**Onset of strong absorption and formation energy of crystals of three elements**

For 8 crystals of three elements, the onset of strong absorption and formation energy were calculated with HSE06 using VASP 6.6.1, and the results are given below.

<table>
<tr><th>crystal</th><th>structure</th><th>onset of absorption above 10 per μm (eV)</th><th>formation energy (eV/atom)</th></tr>
<tr><td>Mg2HgAs2</td><td>P3m1</td><td>1.723</td><td>-0.422</td></tr>
<tr><td>InAgSe2</td><td>I-42d</td><td>2.570</td><td>-0.557</td></tr>
<tr><td>Ca4H3F5</td><td>P-43m</td><td>6.771</td><td>-2.768</td></tr>
<tr><td>Mg3BN3</td><td>P4/mmm</td><td>4.630</td><td>-0.891</td></tr>
<tr><td>MgAs3P</td><td>Pc</td><td>2.363</td><td>-0.306</td></tr>
<tr><td>W3MoO12</td><td>I4mm</td><td>2.658</td><td>-2.061</td></tr>
<tr><td>SrSnO3</td><td>Imma</td><td>4.945</td><td>-2.314</td></tr>
<tr><td>Mg3ZnSe4</td><td>P-43m</td><td>4.287</td><td>-1.271</td></tr>
</table>

The formation energy is highest for MgAs3P (-0.306 eV/atom) and lowest for Ca4H3F5 (-2.768 eV/atom). Crystals with a higher formation energy mostly have a lower onset of strong absorption. The tendency does not hold for Mg3BN3 and W3MoO12. Although the formation energy of Mg3BN3, -0.891 eV/atom, is higher than that of W3MoO12, -2.061 eV/atom, its onset of strong absorption of 4.630 eV is higher than the 2.658 eV of W3MoO12.